## Density of states near the Fermi level and substitution energy calculated for cadmium-doped crystals

The following table gives density of states near the Fermi level and substitution energy for 10 cadmium-doped crystals. The values were obtained with LDA, as implemented in VASP.

\begin{tabular}{lrrrr}
\hline
crystal & crystal structure & defect & DOS within 0.4 eV of the Fermi level (states/eV per atom) & substitution energy (eV) \\
\hline
Li & hcp & Cd-doped, cell of 48 atoms & 0.457 & -0.8 \\
BaMg14Ga & Amm2 & Cd-doped, cell of 32 atoms & 0.469 & -0.2 \\
GaInSbAs & R3m & Cd-doped, cell of 28 atoms & 0.137 & 0.0 \\
Na2Au & I4/mcm & Cd-doped, cell of 24 atoms & 0.297 & 0.0 \\
In & I4/mmm & Cd-doped, cell of 27 atoms & 0.418 & 0.1 \\
Cu3Ag3Sn2 & Pmm2 & Cd-doped, −0.75\% biaxial strain in the (100) plane, cell of 32 atoms & 0.258 & 0.4 \\
Al4CuPt & I422 & Cd-doped, cell of 24 atoms & 0.356 & 0.8 \\
AlCu6Ir & R-3m & Cd-doped, cell of 32 atoms & 0.482 & 1.1 \\
LiZrSiP & P4/nmm & Cd-doped, cell of 32 atoms & 0.226 & 1.5 \\
AlRh3 & P6\_3/mmc & Cd-doped, cell of 24 atoms & 0.981 & 2.4 \\
\hline
\end{tabular}

The density of states near the Fermi level ranges from 0.137 states/eV per atom for Cd-doped GaInSbAs to 0.981 states/eV per atom for Cd-doped AlRh3. In this table, the substitution energy and the density of states near the Fermi level show no clear relation. The 3 crystals that contain aluminium have a mean density of states near the Fermi level of 0.606 states/eV per atom. For the others, the mean is 0.323 states/eV per atom. Defect energies are for neutral defects, with atoms exchanged against the pure elements.